# Computed substitution energy, density of states near the Fermi level and distance to the site's neighbours of point defects in crystals that contain silicon

Using the unnamed code with r2SCAN, the substitution energy, density of states near the Fermi level and distance to the site's neighbours were calculated for 9 point defects in crystals that contain silicon, and the table below presents them side by side.

| crystal | crystal structure | defect | substitution energy (eV) | DOS within 0.4 eV of the Fermi level (states/eV per atom) | mean distance to neighbours (Å) |
|---|---|---|---|---|---|
| CoPdIr2Si8 | Cmmm | Pt-doped, cell of 24 atoms | 0.1 | 0.2 | 2.4898 |
| W2Si3Ge | Cmmm | Mo-doped, cell of 24 atoms | −0.5 | 0.1 | 2.6157 |
| Mo3Si5Ge | Fmm2 | As-doped, cell of 27 atoms | 1.0 | 0.2 | 2.6630 |
| WSi2 | I4/mmm | Sc-doped, cell of 27 atoms | 0.8 | 0.2 | 2.6668 |
| WSiGe | Cm | Ga-doped, cell of 36 atoms | 0.2 | 0.2 | 2.6920 |
| Ti2TaVSi4 | Pmm2 | Zr-doped, cell of 32 atoms | −0.2 | 0.5 | 2.8809 |
| TiNb2MoSi8 | C222 | In-doped, cell of 24 atoms | 1.5 | 0.4 | 2.8978 |
| TiTaSi2Ge2 | C2 | Hf-doped, cell of 36 atoms | −0.4 | 0.3 | 2.9196 |
| Y5Si3 | P6_3/mcm | Pb-doped, cell of 32 atoms | 0.3 | 0.6 | 3.2882 |

A general trend links the two properties, in that a higher density of states near the Fermi level usually comes with a larger distance to the site's neighbours. A counterexample is provided by Zr-doped Ti2TaVSi4, whose density of states near the Fermi level of 0.5 states/eV per atom is higher than the 0.3 states/eV per atom of Hf-doped TiTaSi2Ge2, while its distance to the site's neighbours (2.8809 Å) is nevertheless smaller than the 2.9196 Å of Hf-doped TiTaSi2Ge2.